Below are 6 crystals with the Heusler structure with their lattice parameter a and density, each calculated in Quantum ESPRESSO using BLYP.

```
crystal  a (Å)  density (g/cm³)
FeRu2Si  6.004            8.781
AlRu2Mo  6.195            9.082
AlRu2W   6.206           11.477
NbAlRu2  6.261            8.715
Li2TiAl  6.265            2.397
FeRu2Sn  6.336            9.835
```

The density ranges from 2.397 g/cm³ for Li2TiAl to 11.477 g/cm³ for AlRu2W. The table shows no consistent connection between lattice parameter a and density.